**Reading a table of crystals that contain oxygen: Young's modulus and Poisson's ratio**

The Young's modulus and Poisson's ratio of 13 crystals that contain oxygen appear in the table that follows. They come from calculations with PBEsol, carried out in ABINIT. The mean atomic mass is simply worked out from the formula, and so stands apart from the calculated values.

| crystal | Young's modulus (GPa) | Poisson's ratio | mean atomic mass (u) |
|---|---|---|---|
| KTaO3 (cubic perovskite) | 319.91 | 0.237 | 53.6 |
| Sc2Ti2O7 (Fd-3m) | 262.13 | 0.288 | 27.1 |
| PbTiO3 (cubic perovskite) | 251.43 | 0.278 | 60.6 |
| BaSnO3 (cubic perovskite) | 238.56 | 0.234 | 60.8 |
| SrZrO3 (cubic perovskite) | 238.27 | 0.259 | 45.4 |
| SrSnO3 (cubic perovskite) | 234.11 | 0.250 | 50.9 |
| PbZrO3 (cubic perovskite) | 210.37 | 0.293 | 69.3 |
| MgGeO2 (R-3m) | 164.70 | 0.299 | 32.2 |
| CdMoSiO6 (P312) | 141.77 | 0.331 | 36.9 |
| ZnO (wurtzite) | 112.01 | 0.371 | 40.7 |
| Ba3MgO (Pm-3m) | 35.21 | 0.302 | 90.5 |
| Rb3AuO (Pm-3m) | 26.12 | 0.264 | 93.9 |
| Au2O (Pn-3m) | 7.20 | 0.490 | 136.6 |

Of all the crystals listed, Au2O has the highest Poisson's ratio (0.490) and BaSnO3 the lowest (0.234). The Poisson's ratio and the Young's modulus broadly move in opposite directions: the crystals with a higher Poisson's ratio are, for the most part, those with a lower Young's modulus. Compare Sc2Ti2O7 with SrSnO3. The Poisson's ratio of Sc2Ti2O7 is higher (0.288 against 0.250), while its Young's modulus is higher (262.13 GPa against 234.11 GPa).